**Sheets that contain hafnium: calculated layer spacing, energy above the bulk and mean nearest-neighbour distance**

Calculated values of the layer spacing, energy above the bulk and mean nearest-neighbour distance are presented for 11 sheets that contain hafnium. The calculations were carried out with SevenNet at the SevenNet-0+D3(BJ) level.

| crystal | form | layer spacing (Å) | energy above the bulk (J/m²) | mean nearest-neighbour distance (Å) |
|---|---|---|---|---|
| Hf3TiS8 | 2 layers | 5.6892 | 0.4 | 2.4896 |
| ZrHfSn2S8 | 2 layers | 5.7074 | 0.4 | 2.5588 |
| HfS2 | 4 layers | 5.7298 | 0.4 | 2.5380 |
| ZrHf2S6 | 2 layers | 5.7308 | 0.4 | 2.5427 |
| Hf2SnS6 | 2 layers | 5.7559 | 0.4 | 2.5471 |
| Hf3SeS5 | 2 layers | 5.7950 | 0.4 | 2.5411 |
| HfSnSe2S2 | 2 layers | 5.8297 | 0.4 | 2.5920 |
| HfSeS | 2 layers | 5.8602 | 0.5 | 2.5834 |
| Hf4Se3S5 | 2 layers | 5.8633 | 0.4 | 2.5667 |
| ZrHf3Se8 | 2 layers | 6.0212 | 0.5 | 2.6728 |
| HfSe2 | 4 layers | 6.0364 | 0.5 | 2.6709 |

The layer spacing is largest for HfSe2, at 6.0364 Å, and smallest for Hf3TiS8, at 5.6892 Å. On the whole, the data show a positive tendency, with a larger mean nearest-neighbour distance mostly found alongside a larger layer spacing.

One exception is Hf3SeS5 relative to ZrHfSn2S8. The layer spacing is 5.7950 Å for Hf3SeS5 and 5.7074 Å for ZrHfSn2S8, but the mean nearest-neighbour distance of Hf3SeS5, 2.5411 Å, is smaller than the 2.5588 Å of ZrHfSn2S8. The 6 crystals that contain selenium have a mean layer spacing of 5.9010 Å, compared with 5.7226 Å for the remainder.